The table lists the effective hole mass, band gap and effective electron mass of 9 crystals that contain rubidium, calculated with LDA in CP2K.

| crystal | hole mass (mₑ) | band gap (eV) | electron mass (mₑ) |
|---|---|---|---|
| Rb2Sn2BrCl5 (Cmmm) | 0.050 | 0.401 | 0.101 |
| RbPbBr3 (cubic perovskite) | 0.114 | 1.334 | 0.175 |
| RbSnAs (P6_3mc) | 0.216 | 0.332 | 0.132 |
| RbTe (Pbam) | 0.474 | 0.758 | 0.766 |
| Rb2CaSnBrCl5 (Amm2) | 0.481 | 2.499 | 0.578 |
| CsRbScTlCl6 (F-43m) | 0.585 | 3.005 | 1.203 |
| RbBiS2 (R-3m) | 0.724 | 1.208 | 0.213 |
| RbKAl2Br8 (Cmmm) | 2.458 | 2.275 | 0.309 |
| RbKAl2Cl8 (Cmmm) | 3.120 | 3.658 | 0.448 |

In most cases, the band gap is larger where the effective hole mass is larger. RbTe runs against this: its effective hole mass is larger than that of RbPbBr3 (0.474 mₑ against 0.114 mₑ), yet its band gap is smaller (0.758 eV against 1.334 eV).